The following table gives calculated values of elastic constant C33, elastic constant C11 and mean nearest-neighbour distance for 10 crystals that contain titanium. The calculations were carried out in UPET at the PET-OMat-S level.

```
crystal	structure	C33 (GPa)	C11 (GPa)	mean nearest-neighbour distance (Å)
Ti2Al3	R-3m	235.90	82	2.8327
TiRuO3	R3c	309.84	171	1.9948
TiAlCoPt	P4mm	180.26	176	2.6072
TiNiIrRu	P4mm	304.79	178	2.5829
Ti2TaAl11Ni2	P4mm	183.13	199	2.7056
Ti2GaMo	P4/mmm	191.35	220	2.7327
TiTaW2	P4/mmm	259.69	255	2.7832
TiCuMo	P4/nmm	268.50	262	2.6360
Ba2TiNbO6	P4/mmm	287.42	293	2.2013
Ti2Nb3CrN6	P3m1	354.85	419	2.1392
```

The elastic constant C33 spans a range from 180.26 GPa for TiAlCoPt up to 354.85 GPa for Ti2Nb3CrN6. On the whole, the mean nearest-neighbour distance is smaller where the elastic constant C33 is higher, even if not every pair of crystals follows this pattern. An exception to the trend appears when TiTaW2 is compared with TiAlCoPt. The elastic constant C33 of TiTaW2, 259.69 GPa, is higher than that of TiAlCoPt, 180.26 GPa, and still its mean nearest-neighbour distance is larger, 2.7832 Å against 2.6072 Å. The same kind of deviation also occurs for Ti2Al3 relative to Ti2TaAl11Ni2, where a higher elastic constant C33 (235.90 GPa versus 183.13 GPa) is accompanied by a mean nearest-neighbour distance that is larger (2.8327 Å versus 2.7056 Å).